# Crystals of space group P-3m1 that contain tungsten: lattice parameters a

The following table presents calculated values of the lattice parameters a for 9 crystals of space group P-3m1 that contain tungsten. The calculations were performed in SIESTA with PBEsol. Unlike the other columns, the mean atomic mass is not calculated but is determined by the formula alone.

\begin{tabular}{lrr}
\hline
crystal & mean atomic mass (u) & a (Å) \\
\hline
Zr3HfW2N6 & 75.3 & 2.9933 \\
W2Mo & 154.5 & 4.4550 \\
PtWTe4 & 148.2 & 3.8137 \\
WMoN2 & 77.0 & 2.8368 \\
TiWN2 & 64.9 & 2.8327 \\
WMo3N4 & 66.0 & 2.8383 \\
ZrTi2WN4 & 53.4 & 2.9340 \\
TaW2 & 182.9 & 4.5055 \\
NbW2 & 153.5 & 4.5105 \\
\hline
\end{tabular}

The lattice parameter a ranges from 2.8327 Å for TiWN2 to 4.5105 Å for NbW2. Crystals with a larger lattice parameter a tend to have a higher mean atomic mass as well, although the relation is not strict. The tendency does not hold for ZrTi2WN4 and WMoN2. The lattice parameter a is 2.9340 Å for ZrTi2WN4 and 2.8368 Å for WMoN2, but the mean atomic mass of ZrTi2WN4, 53.4 u, is lower than the 77.0 u of WMoN2. Averaged over the 5 crystals that contain nitrogen, the lattice parameter a is 2.8870 Å. For the others, the mean is 4.3212 Å.